Using MACE-MPA-0+D3(BJ) in MACE 0.3.16, the elastic constant C44, minimum optical phonon frequency, elastic constant C12 and density were calculated for 8 crystals that contain titanium, and the results are tabulated below.

| crystal | structure | C44 (GPa) | min. optical phonon at Γ (cm⁻¹) | C12 (GPa) | density (g/cm³) |
|---|---|---|---|---|---|
| ScTiTaO6 | P4_2nm | 95.6 | 39 | 188 | 5.9 |
| Hf2TiSnO8 | I-42m | 15.0 | 75 | 143 | 8.3 |
| SrTi2B2O7 | R32 | 8.4 | 34 | 64 | 2.8 |
| Ba2CaTi3O9 | P-3m1 | 96.8 | -144 | 112 | 5.4 |
| Ba2SrTi3O9 | P3m1 | 49.4 | 101 | 81 | 5.6 |
| TiPbSeO2 | P4/mmm | 24.3 | -317 | 118 | 7.5 |
| TiSnS4 | P3m1 | 11.2 | 32 | 40 | 4.0 |
| Ba2Ti3PbO9 | P-3m1 | 96.3 | -176 | 111 | 6.7 |

As a tendency, a higher density goes with a higher elastic constant C12. Compare TiPbSeO2 with ScTiTaO6: the density is 7.5 g/cm³ against 5.9 g/cm³, so higher for TiPbSeO2, while the elastic constant C12 of TiPbSeO2 is lower, 118 GPa against 188 GPa. The highest elastic constant C12 belongs to ScTiTaO6 and the lowest elastic constant C12 to TiSnS4.

Where a phonon frequency in the table is negative, it should be read as imaginary, and the structure is then not stable in this arrangement. Whether each of these crystals can actually be made is not settled by such calculations. Some are known only on paper.